The table lists the band gap and effective hole mass of 6 crystals that contain oxygen, calculated with LDA in VASP 6.6.1. With LDA, calculated band gaps usually come out smaller than the measured values. Keep in mind that some of these crystals exist only on paper. Whether each of them can be made is not something these calculations tell us.

```
crystal	band gap (eV)	hole mass (mₑ)
MgZn2CdO4 (P3m1)	0.57	0.6
ZrTiSn2O6 (P4mm)	0.83	0.5
HfPbBi2O6 (R3)	2.05	0.8
GdAlO3 (P3m1)	2.45	1.6
CsRb2TaO8 (I-42m)	3.37	3.8
GaNO4 (P3_121)	4.04	2.5
```

In most cases, a crystal with a larger band gap also has a larger effective hole mass. Compare ZrTiSn2O6 with MgZn2CdO4. The band gap of ZrTiSn2O6 is larger (0.83 eV against 0.57 eV), while its effective hole mass is smaller (0.5 mₑ against 0.6 mₑ). Of all the crystals listed, GaNO4 has the largest band gap (4.04 eV) and MgZn2CdO4 the smallest (0.57 eV).